# Density, volume per atom and band gap of crystals that contain calcium

Calculations with PBE, performed in ABINIT, provide the density, volume per atom and band gap of the 9 crystals that contain calcium gathered in the following table.

```
crystal   structure  density (g/cm³)  volume per atom (Å³)  band gap (eV)
CaCd      CsCl type             4.45                  28.5           0.00
CaTe      rock salt             4.27                  32.6           1.55
CaSe      rock salt             3.74                  26.4           2.07
CaLiAlF6      P-31m             2.67                  13.0           2.28
CaMgS2         R-3m             2.60                  20.5           2.77
Ca6SnO8       Fm-3m             3.66                  14.7           3.19
CaCO3          R-3c             2.63                  12.6           5.07
Ca3MgF8       Pm-3m             3.14                  13.1           6.38
CaLiAlF6       P312             2.87                  12.1           7.63
```

Of all entries, CaTe shows the largest volume per atom and CaLiAlF6 (P312) the smallest. On the whole, the volume per atom is smaller where the band gap is larger, although the trend is not strict. Among the departures from this tendency is Ca6SnO8. Its band gap of 3.19 eV exceeds the 2.28 eV of CaLiAlF6 (P-31m), whereas its volume per atom (14.7 Å³) is larger than the 13.0 Å³ found for CaLiAlF6 (P-31m).